Listed below are the band gap, ionisation energy and electron affinity of 8 films with (010) faces that contain tin. All values were obtained from calculations with LDA in VASP.

\begin{tabular}{lrrrrr}
\hline
crystal & crystal structure & film & band gap (eV) & ionisation energy (eV) & electron affinity (eV) \\
\hline
HfSnS3(010) & Pnma & 5.5 Å & 1.5 & 5.9 & 4.4 \\
SiSn(010) & Imm2 & 4.2 Å, H-capped & 0.6 & 4.5 & 3.9 \\
SnSiO4(010) & Cmmm & 6.4 Å & 1.7 & 7.8 & 6.1 \\
Si2Ge3Sn(010) & Imm2 & 18.0 Å, H-capped & 0.4 & 4.2 & 3.8 \\
GeSnTe2(010) & Cm & 4.3 Å & 0.4 & 4.6 & 4.2 \\
BaSnS2(010) & P2\_1/c & 11.9 Å & 1.7 & 3.9 & 2.2 \\
SiGeSnN4(010) & P2\_1/m & 7.8 Å & 0.2 & 5.9 & 5.7 \\
GeSnS2(010) & Cm & 5.8 Å & 0.2 & 4.5 & 4.2 \\
\hline
\end{tabular}

A higher ionisation energy tends to go with a larger electron affinity in this table. Averaged over the 3 crystals that contain sulfur, the electron affinity is 3.6 eV, and averaged over the others, 4.7 eV. In this set, the electron affinity is largest for SnSiO4(010) and smallest for BaSnS2(010), with values of 6.1 eV and 2.2 eV.